In this example we consider 8 crystals of two elements. For each of them the Fermi velocity and maximum atomic spin moment were calculated at the AM05 level using SIESTA, and the results are collected in the following table. The geometry of each crystal was fixed in advance by a relaxation with PBE.

```
crystal   structure  mean Fermi velocity (×10⁵ m/s)  max. spin moment of an atom (μB)
VPd3     Cu3Au type                            2.20                               1.5
FeNi2        I4/mmm                            3.47                               2.6
Ni3Pd    Cu3Au type                            2.50                               0.7
FePd         P4/mmm                            4.50                               3.0
CoRh           R-3m                            3.40                               1.8
FePd           R-3m                            3.61                               3.0
MnGa         P4/mmm                            4.87                               2.5
MnAu2        I4/mmm                            7.85                               4.0
```

The table suggests a connection between Fermi velocity and maximum atomic spin moment. Crystals with a higher Fermi velocity usually show a larger maximum atomic spin moment as well. The trend does not hold for MnGa and FePd (R-3m). Although the Fermi velocity of MnGa is higher (4.87 ×10⁵ m/s compared with 3.61 ×10⁵ m/s), its maximum atomic spin moment of 2.5 μB is smaller than the 3.0 μB of FePd (R-3m).